The following values of density of states near the Fermi level and work function were computed for 9 films with (11-20) faces. All calculations were performed with PBE in VASP.

| crystal | crystal structure | film | DOS within 0.2 eV of the Fermi level (states/eV per atom) | work function (eV) |
|---|---|---|---|---|
| CoPt(11-20) | – | 8 Å, Co at the surface | 1.27 | 4.85 |
| Al2Ni3Cu3(11-20) | R-3m | 4.1 Å | 0.75 | 4.70 |
| WN(11-20) | – | 7 Å, W at the surface | 0.64 | 4.52 |
| FeNi(11-20) | R-3m | 3.8 Å | 1.11 | 4.24 |
| AlCo(11-20) | R-3m | 8.1 Å | 0.87 | 4.10 |
| Ti4InSbC2(11-20) | P-6m2 | 6.4 Å | 0.62 | 3.77 |
| TiNbN2(11-20) | P3m1 | 9.6 Å | 0.54 | 3.45 |
| ZrTiCS(11-20) | R3m | 8.4 Å | 0.54 | 3.43 |
| ZrTiN2(11-20) | R-3m | 4.7 Å | 0.55 | 3.07 |

If the crystals are compared pairwise, the one with the larger work function mostly also has the higher density of states near the Fermi level. If Al2Ni3Cu3(11-20) is compared with FeNi(11-20), the tendency is seen to be reversed. The work function of Al2Ni3Cu3(11-20) (4.70 eV) is larger than that of FeNi(11-20) (4.24 eV), whereas its density of states near the Fermi level (0.75 states/eV per atom) is lower than that of FeNi(11-20) (1.11 states/eV per atom).

Another case of this kind is found when WN(11-20) is compared with AlCo(11-20). The larger work function belongs to WN(11-20) (4.52 eV versus 4.10 eV), but a density of states near the Fermi level of 0.64 states/eV per atom is obtained for it, which is lower than the 0.87 states/eV per atom of AlCo(11-20). A mean density of states near the Fermi level of 0.56 states/eV per atom is obtained for the 4 crystals that contain titanium, and one of 0.93 states/eV per atom for the rest.